### Results for point defects in crystals that contain platinum: density of states near the Fermi level and distance to the site's neighbours

For 9 point defects in crystals that contain platinum, the density of states near the Fermi level and distance to the site's neighbours were calculated with r2SCAN+SOC using the unnamed code, and the results are given below.

| crystal | crystal structure | defect | DOS within 0.4 eV of the Fermi level (states/eV per atom) | mean distance to neighbours (Å) |
|---|---|---|---|---|
| Mg2TaPt3 | P4/mmm | Cd-doped, cell of 24 atoms | 0.417 | 2.843 |
| In2Pt | antifluorite | Pb-doped, cell of 24 atoms | 0.417 | 2.809 |
| PtBi2 | Pa-3 | 25% Ag | 0.406 | 2.928 |
| Al6Ni3PtRu2 | P4/mmm | 16.7% Ge | 0.403 | 2.801 |
| Cu3Pt | Cu3Au type | Au-doped, cell of 32 atoms | 0.387 | 2.625 |
| AgPtBi2 | P-3m1 | Si-doped, cell of 36 atoms | 0.364 | 2.559 |
| PtSi | Pnma | 6.25% Zr | 0.283 | 2.764 |
| Pt2Si | P-62m | 16.7% Ni | 0.274 | 2.718 |
| AlPt | P2_13 | Cu-doped, cell of 32 atoms | 0.117 | 2.626 |

The largest distance to the site's neighbours was found for PtBi2 with 25% Ag, at 2.928 Å. The smallest distance to the site's neighbours belonged to Si-doped AgPtBi2, at 2.559 Å. A larger distance to the site's neighbours generally went together with a higher density of states near the Fermi level. PtSi with 6.25% Zr was an exception when compared with Au-doped Cu3Pt. Its distance to the site's neighbours was larger, 2.764 Å against 2.625 Å, and yet its density of states near the Fermi level was lower, 0.283 states/eV per atom against 0.387 states/eV per atom. A further case was recorded for Pt2Si with 16.7% Ni and Si-doped AgPtBi2: although the distance to the site's neighbours of Pt2Si with 16.7% Ni (2.718 Å) was larger than that of Si-doped AgPtBi2 (2.559 Å), the density of states near the Fermi level of Pt2Si with 16.7% Ni (0.274 states/eV per atom) was lower than that of Si-doped AgPtBi2 (0.364 states/eV per atom). A similar distance to the site's neighbours did not mean a similar density of states near the Fermi level: Au-doped Cu3Pt and Cu-doped AlPt had 2.625 Å and 2.626 Å, yet 0.387 states/eV per atom and 0.117 states/eV per atom.